For each of 16 films with (110) faces, we calculated the net spin moment per atom, work function and surface energy with PBEsol, using GPAW, and the results are collected in the table below.

| crystal | crystal structure | film | net moment per atom (μB) | work function (eV) | surface energy (J/m²) |
|---|---|---|---|---|---|
| Al2CoRu(110) | P4/mmm | 4.1 Å | 0.30 | 4.80 | 2.57 |
| TiFeSb(110) | half-Heusler | 4.2 Å | 0.31 | 4.12 | 1.64 |
| NbVO4(110) | I4_1md | 9.4 Å | 0.33 | 5.30 | 1.02 |
| VAu4(110) | I4/m | 4.5 Å | 0.45 | 5.02 | 1.31 |
| FeNi3B2(110) | Fmm2 | 3.6 Å | 0.51 | 4.67 | 2.65 |
| CoNiCu2(110) | Pmmm | 6.1 Å | 0.55 | 5.07 | 1.92 |
| ZrCrN2(110) | P4/mmm | 4.4 Å | 0.61 | 2.74 | 1.34 |
| Ni(110) | fcc | 4.9 Å | 0.68 | 4.58 | 2.77 |
| TiCrN2(110) | P4/mmm | 6.2 Å | 0.69 | 3.49 | 1.39 |
| FeRu2Pb(110) | Heusler | 11.0 Å | 0.95 | 4.49 | 1.67 |
| Fe2NiSi(110) | F-43m | 5.9 Å | 1.16 | 4.87 | 2.18 |
| MnNiSb(110) | half-Heusler | 8.2 Å | 1.33 | 4.43 | 1.45 |
| Co3Pd(110) | Pmmm | 4.1 Å | 1.46 | 5.09 | 2.09 |
| AlFe2Co(110) | P4/mmm | 5.7 Å | 1.55 | 4.76 | 2.36 |
| FePt(110) | P4/mmm | 11.4 Å | 1.65 | 5.02 | 2.55 |
| Fe3Sn(110) | Fm-3m | 4.2 Å | 1.76 | 4.66 | 1.64 |

The work function is largest for NbVO4(110) (5.30 eV) and smallest for ZrCrN2(110) (2.74 eV). If you compare the work function with the surface energy crystal by crystal, no clear trend appears.